Here are density and volume per atom for 8 crystals that contain selenium. The calculations used PET-OMAD-S and were carried out in UPET 0.3.1. Unlike the other columns, the mean atomic mass needs no calculation. It is fixed by the formula.

```
crystal            density (g/cm³)  mean atomic mass (u)  volume per atom (Å³)
Mg6Te3Se2S (Cm)                3.4                  59.9                 28.84
Sn4SeS7 (R3m)                  4.6                  64.9                 23.29
AlAgTeSe (Cc)                  5.3                  85.4                 26.90
Ag2SeBr6 (Fm-3m)               5.3                  86.0                 26.88
GaCuSe2 (R3m)                  5.6                  72.8                 21.66
NbAu3Se2S2 (Cmm2)              7.2                 113.2                 26.30
ZnWSe4 (P2/c)                  7.2                  94.2                 21.85
Zn2HgSe3 (Immm)                7.9                  94.7                 19.89
```

The density ranges from 3.4 g/cm³ for Mg6Te3Se2S to 7.9 g/cm³ for Zn2HgSe3. A higher mean atomic mass tends to go with a higher density. Compare Ag2SeBr6 with GaCuSe2. The mean atomic mass of Ag2SeBr6, 86.0 u, is higher than the 72.8 u of GaCuSe2. The density of Ag2SeBr6, 5.3 g/cm³, is lower than the 5.6 g/cm³ of GaCuSe2. This goes against the tendency. Density equals mean atomic mass over volume per atom. The atoms of Ag2SeBr6 are heavier than those of GaCuSe2. They also take up more room, at 26.88 Å³ against 21.66 Å³. The volume wins, so Ag2SeBr6 is the less dense crystal.